Here are minimum direct gap, effective electron mass and effective hole mass of 7 crystals that contain cadmium. Every number comes from a PBE calculation in ABINIT. The input structures are PBEsol-relaxed.

```
crystal     structure  minimum direct gap (eV)  electron mass (mₑ)  hole mass (mₑ)
Cd5HgTe6         P3m1                      0.4                0.04             0.1
CdTe      zinc blende                      0.7                0.06             0.2
ZnCdSeS          Pmm2                      1.0                0.11             0.3
MgCdTe2           R3m                      1.4                0.12             0.3
CdS       zinc blende                      1.1                0.12             0.3
ZnCd5S6            R3                      1.3                0.14             0.4
CdPbTeSe         P3m1                      1.4                0.17             0.5
```

In most cases, the crystal with the larger minimum direct gap also has the larger effective electron mass. The tendency breaks for MgCdTe2 and ZnCd5S6. Although the minimum direct gap of MgCdTe2 (1.4 eV) is larger than that of ZnCd5S6 (1.3 eV), the effective electron mass of MgCdTe2 (0.12 mₑ) is smaller than that of ZnCd5S6 (0.14 mₑ).